The following table covers 16 crystals that contain silicon. Their volume per atom and band gap are not measured values but results of BLYP calculations that I carried out with Quantum ESPRESSO. I obtained the mean atomic mass from the formula, not from the calculations. As is usual for BLYP, the calculated band gaps are likely somewhat smaller than measured ones.

| crystal | structure | volume per atom (Å³) | band gap (eV) | mean atomic mass (u) |
|---|---|---|---|---|
| SiO2 | P6_322 | 16.679 | 5.396 | 20.0 |
| SiGeO4 | Cmmm | 9.132 | 2.410 | 27.5 |
| LaNbSiGeO8 | I-4m2 | 13.110 | 2.138 | 38.4 |
| SiC | P6_3mc | 10.780 | 2.090 | 20.0 |
| HfSiO4 | Cmmm | 10.687 | 1.923 | 45.1 |
| SiC3 | P-4m2 | 8.331 | 1.821 | 16.0 |
| SiC | zinc blende | 10.784 | 1.719 | 20.0 |
| SnSiO4 | Cmmm | 10.495 | 1.587 | 35.1 |
| ZrSiO4 | Cmmm | 10.815 | 1.482 | 30.6 |
| TiNiSi2 | P4/mmm | 13.584 | 0.000 | 40.7 |
| Ti2IrSi2 | P4/mbm | 15.397 | 0.000 | 68.8 |
| TiPtSi2 | P4/mmm | 15.206 | 0.000 | 74.8 |
| Ti2PtSi2 | P4/mbm | 15.569 | 0.000 | 69.4 |
| FeRu2Si | Heusler | 13.524 | 0.000 | 71.5 |
| TiIrSi2 | P4/mmm | 14.606 | 0.000 | 74.1 |
| Si3C | P-4m2 | 15.523 | 0.000 | 24.1 |

- As a tendency, the band gap and the mean atomic mass run in opposite directions: the crystals whose band gap is larger mostly have a mean atomic mass that is lower.
- HfSiO4 does not fit this tendency: its band gap is larger than that of Si3C (1.923 eV against 0.000 eV), yet its mean atomic mass is higher (45.1 u against 24.1 u).
- Taking the 6 crystals that contain oxygen as a group, I obtain a mean band gap of 2.489 eV, against 0.563 eV for all other entries.